### Films with (010) faces: density of states near the Fermi level and work function

Listed below are the density of states near the Fermi level and work function of 10 films with (010) faces. All values were obtained from calculations with rSCAN in GPAW. The geometries were taken from an earlier relaxation with PBEsol.

```json
[
  {"crystal": "Ta2Cr3Mo5(010)", "crystal structure": "–", "film": "11 Å, Ta at the surface", "DOS within 0.2 eV of the Fermi level (states/eV per atom)": 0.77, "work function (eV)": 5.110},
  {"crystal": "Si3Sn2C(010)", "crystal structure": "Imm2", "film": "5.9 Å", "DOS within 0.2 eV of the Fermi level (states/eV per atom)": 0.72, "work function (eV)": 4.870},
  {"crystal": "Co3B2P(010)", "crystal structure": "–", "film": "11 Å, P at the surface", "DOS within 0.2 eV of the Fermi level (states/eV per atom)": 0.70, "work function (eV)": 5.242},
  {"crystal": "TiAl4Ni(010)", "crystal structure": "Amm2", "film": "5.9 Å", "DOS within 0.2 eV of the Fermi level (states/eV per atom)": 0.64, "work function (eV)": 4.345},
  {"crystal": "Al3Ga2(010)", "crystal structure": "Immm", "film": "4.1 Å", "DOS within 0.2 eV of the Fermi level (states/eV per atom)": 0.55, "work function (eV)": 4.503},
  {"crystal": "CoB(010)", "crystal structure": "–", "film": "11 Å, B at the surface", "DOS within 0.2 eV of the Fermi level (states/eV per atom)": 0.50, "work function (eV)": 5.209},
  {"crystal": "CuIrGe2(010)", "crystal structure": "Pnnm", "film": "13.1 Å", "DOS within 0.2 eV of the Fermi level (states/eV per atom)": 0.43, "work function (eV)": 4.625},
  {"crystal": "WMoSi4(010)", "crystal structure": "P2_1/m", "film": "9.0 Å", "DOS within 0.2 eV of the Fermi level (states/eV per atom)": 0.41, "work function (eV)": 4.337},
  {"crystal": "AgAu(010)", "crystal structure": "Pmmn", "film": "12.1 Å", "DOS within 0.2 eV of the Fermi level (states/eV per atom)": 0.30, "work function (eV)": 4.667},
  {"crystal": "CuAsS(010)", "crystal structure": "Pnma", "film": "7.5 Å", "DOS within 0.2 eV of the Fermi level (states/eV per atom)": 0.28, "work function (eV)": 5.246}
]
```

In this set of crystals, the density of states near the Fermi level shows no clear dependence on the work function. The largest work function in the table is found for CuAsS(010) (5.246 eV), the smallest for WMoSi4(010) (4.337 eV).